The table lists the density, density of states near the Fermi level and lattice parameter a of 7 crystals of space group I4/mmm, calculated with vdW-DF-cx in VASP.

| crystal | density (g/cm³) | DOS within 0.2 eV of the Fermi level (states/eV per atom) | a (Å) |
|---|---|---|---|
| BaMn2In2 | 6.3 | 1.100 | 4.51 |
| ScCu3 | 7.1 | 0.468 | 3.88 |
| BaMn2Sn2 | 6.6 | 0.409 | 4.62 |
| Cu3Ge | 8.8 | 0.267 | 3.68 |
| BaIr2B2 | 10.4 | 0.252 | 3.93 |
| Cu3Sn | 9.2 | 0.243 | 3.85 |
| Cu3Si | 7.8 | 0.234 | 3.61 |

Where the density of states near the Fermi level is higher, the lattice parameter a is mostly larger as well. The tendency fails for BaMn2In2 compared with BaMn2Sn2: density of states near the Fermi level 1.100 states/eV per atom against 0.409 states/eV per atom, yet lattice parameter a 4.51 Å against 4.62 Å, so its lattice parameter a is smaller despite its higher density of states near the Fermi level. The lattice parameter a rises at every step down the group: Cu3Si 3.61 Å, Cu3Ge 3.68 Å, Cu3Sn 3.85 Å.